Band gap, minimum optical phonon frequency and bulk modulus of crystals that contain strontium

We calculate the band gap, minimum optical phonon frequency and bulk modulus of 8 crystals that contain strontium with PBEsol, running VASP, and collect the results in this table.

```
crystal      structure  band gap (eV)  min. optical phonon at Γ (cm⁻¹)  bulk modulus (GPa)
SrCaAsCl          Pmmm            0.0                            55.20                39.4
BaSrPb2O6        Fm-3m            0.0                          -189.91               119.6
SrLiIn3P4        P-43m            0.4                            57.45                52.5
SrBrF           P4/nmm            5.0                            90.93                45.8
Sr6HfO8          Fm-3m            3.6                            69.06                94.0
Sr2Mg3As2O2     I4/mmm            1.2                            83.47                65.3
Sr2Bi           I4/mmm            0.0                            46.73                27.3
SrAl2Bi2      P6_3/mmc            0.0                            27.71                40.7
```

A larger band gap generally goes with a higher minimum optical phonon frequency in this table. Compare Sr6HfO8 with Sr2Mg3As2O2: Sr6HfO8 has a larger band gap (3.6 eV against 1.2 eV), and still its minimum optical phonon frequency is lower (69.06 cm⁻¹ against 83.47 cm⁻¹). PBEsol usually gives band gaps smaller than measured values. In the table of phonon frequencies, the minus sign denotes an imaginary frequency. A structure with an imaginary frequency is not stable as it stands.